**Crystals of space group P-3m1: calculated bulk modulus and mean nearest-neighbour distance**

Below, 7 crystals of space group P-3m1 are listed together with their bulk modulus and mean nearest-neighbour distance, which were obtained from LDA calculations in CP2K 2026.2.

```json
[
  {"crystal": "GePb2Se3", "bulk modulus (GPa)": 62, "mean nearest-neighbour distance (Å)": 2.892},
  {"crystal": "Al2Ge2Te5", "bulk modulus (GPa)": 40, "mean nearest-neighbour distance (Å)": 2.815},
  {"crystal": "Mo2Te3Se", "bulk modulus (GPa)": 47, "mean nearest-neighbour distance (Å)": 2.648},
  {"crystal": "Al2Ge2Se5", "bulk modulus (GPa)": 44, "mean nearest-neighbour distance (Å)": 2.611},
  {"crystal": "In2S3", "bulk modulus (GPa)": 42, "mean nearest-neighbour distance (Å)": 2.556},
  {"crystal": "Al2Ge2S5", "bulk modulus (GPa)": 51, "mean nearest-neighbour distance (Å)": 2.476},
  {"crystal": "Ga2S3", "bulk modulus (GPa)": 50, "mean nearest-neighbour distance (Å)": 2.380}
]
```

For GePb2Se3 a bulk modulus of 62 GPa was obtained, the highest in the set, and for Al2Ge2Te5 one of 40 GPa, the lowest. No consistent trend of the mean nearest-neighbour distance with the bulk modulus could be identified in the table. A steady fall of the bulk modulus is found down the group in the series Al2Ge2S5 51 GPa, Al2Ge2Se5 44 GPa, Al2Ge2Te5 40 GPa.